Calculated density and mean nearest-neighbour distance of crystals that contain gallium

Calculations with PBE in VASP give the density and mean nearest-neighbour distance of the 15 crystals that contain gallium listed below. Mean atomic masses are given by the formula of each crystal and are not results of the calculations.

| crystal | density (g/cm³) | mean atomic mass (u) | mean nearest-neighbour distance (Å) |
|---|---|---|---|
| V3Ga (Pm-3n) | 6.74 | 55.64 | 2.464 |
| GaInSn4P2 (P-6m2) | 6.04 | 90.17 | 2.851 |
| ScGaInSb3 (I4mm) | 6.00 | 99.13 | 2.896 |
| Cs2GaAuI6 (P4/mmm) | 5.29 | 129.39 | 3.132 |
| Sc3ZrGaIn (P3m1) | 5.22 | 68.44 | 2.907 |
| GaIn2Sb2P (Imm2) | 5.18 | 95.64 | 2.600 |
| GaIn3Se2S4 (P1) | 5.03 | 70.04 | 2.528 |
| Ga3Sb4As7 (R3m) | 4.79 | 87.19 | 2.607 |
| Al2GaBSb4 (P3m1) | 4.75 | 77.69 | 2.545 |
| Ga5As2P3 (I-4m2) | 4.47 | 59.14 | 2.413 |
| AlGa2SbP2 (P3m1) | 4.06 | 58.36 | 2.430 |
| ScGa2InS6 (P-3m1) | 3.80 | 49.16 | 2.486 |
| Al2GaInP4 (P-42m) | 3.40 | 45.30 | 2.414 |
| Al2Ga3P5 (R3m) | 3.33 | 41.80 | 2.382 |
| Ga2P3H3O9 (P6_3/m) | 3.01 | 22.32 | 1.536 |

The largest mean nearest-neighbour distance belongs to Cs2GaAuI6 (3.132 Å), the smallest mean nearest-neighbour distance to Ga2P3H3O9 (1.536 Å). There is a tendency for the mean atomic mass to be higher in crystals whose mean nearest-neighbour distance is larger. Compare Sc3ZrGaIn with GaIn2Sb2P: a larger mean nearest-neighbour distance for Sc3ZrGaIn (2.907 Å against 2.600 Å) comes with a lower mean atomic mass (68.44 u against 95.64 u). ScGa2InS6 and Ga5As2P3 also break the trend. The mean nearest-neighbour distance of ScGa2InS6 is larger (2.486 Å vs. 2.413 Å), but its mean atomic mass is lower (49.16 u vs. 59.14 u).

Volumes from PBE tend to be slightly too large, which makes the densities slightly too low.